# Surface energy and mean nearest-neighbour distance across films with (110) faces

Here we collect 13 films with (110) faces. For each, the surface energy and mean nearest-neighbour distance were calculated with MACE-MPA-0, using MACE.

| crystal | crystal structure | film | surface energy (J/m²) | mean nearest-neighbour distance (Å) |
|---|---|---|---|---|
| ZrTi2N3(110) | I4/mmm | 8.8 Å | 1.26 | 2.082 |
| WMoN(110) | P2/m | 9.9 Å | 1.88 | 2.104 |
| CoNiPd(110) | I4mm | 9.2 Å | 1.84 | 2.448 |
| AlAs(110) | zinc blende | 10.0 Å | 0.66 | 2.449 |
| MnFeNi2(110) | Pmmm | 8.3 Å | 2.02 | 2.458 |
| CdS(110) | zinc blende | 8.4 Å | 0.32 | 2.521 |
| SnS(110) | Pnma | 5.7 Å | 0.40 | 2.522 |
| V(110) | bcc | 12.6 Å | 2.50 | 2.535 |
| NbAs(110) | I4_1md | 8.5 Å | 1.67 | 2.570 |
| Mo(110) | bcc | 19.8 Å | 2.76 | 2.704 |
| MgPd(110) | CsCl type | 6.8 Å | 1.08 | 2.707 |
| GaBi(110) | zinc blende | 6.7 Å | 0.28 | 2.751 |
| TaW(110) | CsCl type | 13.8 Å | 2.95 | 2.776 |

In this table, the surface energy and the mean nearest-neighbour distance show no clear relation to each other.